For 8 crystals that contain gold, band gaps were computed at the TPSS level with Quantum ESPRESSO, as listed below. The crystal structures had been relaxed with PBEsol before these calculations. Unlike the other columns, mean atomic mass follows directly from the formula.

| crystal | band gap (eV) | mean atomic mass (u) |
|---|---|---|
| MnCdAu2Cl6 (R3) | 1.58 | 77 |
| NaAgAu2O2 (Cmme) | 1.08 | 93 |
| Rb4Au6S5 (P31m) | 2.34 | 112 |
| RbAu3PBr (P3m1) | 0.18 | 131 |
| RbAu3PI (P3m1) | 0.15 | 139 |
| CdAu (WC type) | 0.00 | 155 |
| CdAu (Pmma) | 0.00 | 155 |
| Au3Pd (Cu3Au type) | 0.00 | 174 |

A higher mean atomic mass tends to go with a smaller band gap in this set. Counterexample: Rb4Au6S5, mean atomic mass 112 u, band gap 2.34 eV, against MnCdAu2Cl6, mean atomic mass 77 u, band gap 1.58 eV. The mean atomic mass is higher for Rb4Au6S5, the band gap larger.